### Crystals of space group I-42m that contain tellurium, calculated lattice parameter a, density of states near the Fermi level and band gap

The lattice parameter a, density of states near the Fermi level and band gap of 9 crystals of space group I-42m that contain tellurium were calculated with r2SCAN, using VASP 6.6.1, and are given in the table. Mean atomic mass is not a calculated result. It follows from the formula.

```
crystal,a (Å),DOS within 0.2 eV of the Fermi level (states/eV per atom),band gap (eV),mean atomic mass (u)
CdAu2GeTe4,6.371,0.1,0.000,136.17
MnCu2SnTe4,6.178,0.1,0.000,101.39
Cu3PTe4,5.927,0.2,0.000,91.50
CdCu2PbTe4,6.300,0.2,0.000,119.64
CoCu2GeTe4,5.973,0.2,0.000,96.13
Cu2HgPbTe4,6.297,0.2,0.000,130.66
Au3PTe4,6.217,0.3,0.000,141.54
Cu3SbTe4,6.078,0.3,0.000,102.85
Cu3BiTe4,6.128,0.6,0.000,113.75
```

A larger lattice parameter a generally goes with a higher mean atomic mass here, though not in every case. One exception: the lattice parameter a of CdCu2PbTe4 is larger than that of Au3PTe4, 6.300 Å against 6.217 Å, yet its mean atomic mass, 119.64 u, is lower than 141.54 u. Of all entries, CdAu2GeTe4 has the largest lattice parameter a, 6.371 Å, and Cu3PTe4 the smallest lattice parameter a, 5.927 Å.